This table gives the maximum shift of a host atom and defect formation energy of 8 oxygen interstitials. The values come from MACE-MPA-0 calculations run in MACE.

| crystal | crystal structure | defect | max. shift of a host atom (Å) | defect formation energy (eV) |
|---|---|---|---|---|
| GeSn2Te2Se | P3m1 | O interstitial, cell of 25 atoms | 1.0 | -1.4 |
| HfTiO4 | P-42_1m | O interstitial, cell of 25 atoms | 1.0 | 1.4 |
| Al4Sb3As | P-43m | O interstitial, cell of 33 atoms | 0.9 | -2.3 |
| Al3Cu2 | P-3m1 | O interstitial, cell of 31 atoms | 0.4 | -2.8 |
| Si | diamond | O interstitial, cell of 33 atoms | 0.4 | -2.4 |
| LaB6 | Pm-3m | O interstitial, cell of 29 atoms | 0.3 | -0.5 |
| Hf3P2 | Pnma | O interstitial, cell of 41 atoms | 0.2 | -4.4 |
| Hf2Cu | I4/mmm | O interstitial, cell of 28 atoms | 0.1 | -4.4 |

A higher defect formation energy tends to go with a larger maximum shift of a host atom. The rule does not hold for every pair. The O interstitial in LaB6 and the O interstitial in Al4Sb3As form an exception. The defect formation energy of the O interstitial in LaB6 is -0.5 eV, against -2.3 eV for the O interstitial in Al4Sb3As. The maximum shift of a host atom of the O interstitial in LaB6 is 0.3 Å, which is smaller than the 0.9 Å of the O interstitial in Al4Sb3As. The defects carry no charge. Atoms are exchanged with the pure elements in the energy calculation.